Mean nearest-neighbour distance and density computed for crystals of space group I-4m2 that contain tin

For 10 crystals of space group I-4m2 that contain tin, the mean nearest-neighbour distance and density were calculated with PBEsol in VASP 6.6.1 and collected in the table below. The column of mean atomic masses was obtained from the formulas, not from the calculations.

| crystal | mean atomic mass (u) | mean nearest-neighbour distance (Å) | density (g/cm³) |
|---|---|---|---|
| InPtSn | 142.9 | 2.77 | 10.85 |
| Si2Sn | 58.3 | 2.49 | 3.96 |
| In2SnSe4 | 94.9 | 2.72 | 6.15 |
| SnSb2Te4 | 124.7 | 3.04 | 6.36 |
| Ge3Sn5C2 | 83.5 | 2.43 | 6.07 |
| SnBiSbS4 | 82.5 | 2.75 | 5.51 |
| SnBi2Te4 | 149.6 | 3.10 | 7.27 |
| YInMoSnS8 | 56.2 | 2.36 | 3.77 |
| GeSn2 | 103.3 | 2.70 | 5.56 |
| SnBiSbSe4 | 109.3 | 2.88 | 6.50 |

The table showed a tendency for crystals of higher mean atomic mass to have a higher density. An exception was SnSb2Te4: its mean atomic mass of 124.7 u was higher than the 109.3 u of SnBiSbSe4, yet its density, 6.36 g/cm³, was lower than that of SnBiSbSe4, 6.50 g/cm³.